**Values of volume per atom and density in crystals that contain phosphorus**

For 16 crystals that contain phosphorus, we calculated the volume per atom and density with r2SCAN, using VASP. The results are collected in the table below. The mean atomic mass needs no calculation beyond the formula of each crystal.

| crystal | mean atomic mass (u) | volume per atom (Å³) | density (g/cm³) |
|---|---|---|---|
| In4As3P (Cm) | 89.4 | 27.776 | 5.343 |
| AlIn3SbAs2P (Amm2) | 84.3 | 27.928 | 5.009 |
| Mg2Cu2AsP (P-6m2) | 46.9 | 16.189 | 4.814 |
| GaP (WC type) | 50.3 | 17.373 | 4.812 |
| GaIn3P4 (P-43m) | 67.3 | 24.266 | 4.603 |
| GaB5As3P3 (P3m1) | 36.8 | 13.884 | 4.400 |
| Al3In2As4P (Imm2) | 64.1 | 24.412 | 4.362 |
| Li2AgPSe4 (I-42m) | 58.6 | 23.170 | 4.198 |
| AlGa2InP4 (P-42m) | 50.6 | 21.570 | 3.899 |
| CaPbPBr (Pmm2) | 89.5 | 38.782 | 3.834 |
| Al2B2SbP3 (Amm2) | 36.3 | 17.656 | 3.413 |
| Al3Ga2P4N (Imm2) | 35.8 | 18.094 | 3.288 |
| AlB3P2N2 (P3m1) | 18.7 | 10.154 | 3.053 |
| SiP2C (P2_1) | 25.5 | 14.415 | 2.939 |
| CaMg2AsP (P3m1) | 38.9 | 22.395 | 2.885 |
| Al4GaB3P8 (Cm) | 28.6 | 17.009 | 2.794 |

Looking at the volume per atom, the largest value belongs to CaPbPBr (38.782 Å³) and the smallest to AlB3P2N2 (10.154 Å³). Broadly, where the volume per atom is larger, the mean atomic mass is higher too. One departure concerns Al3Ga2P4N and Mg2Cu2AsP. With 18.094 Å³, Al3Ga2P4N has a larger volume per atom than Mg2Cu2AsP with 16.189 Å³, but its mean atomic mass is lower: 35.8 u compared with 46.9 u. Averaged over the 4 crystals that contain boron, the volume per atom is 14.676 Å³. For the remaining crystals it is 23.031 Å³.

Calculations of this kind do not tell us whether all of these crystals can be made, and some of them exist only on paper.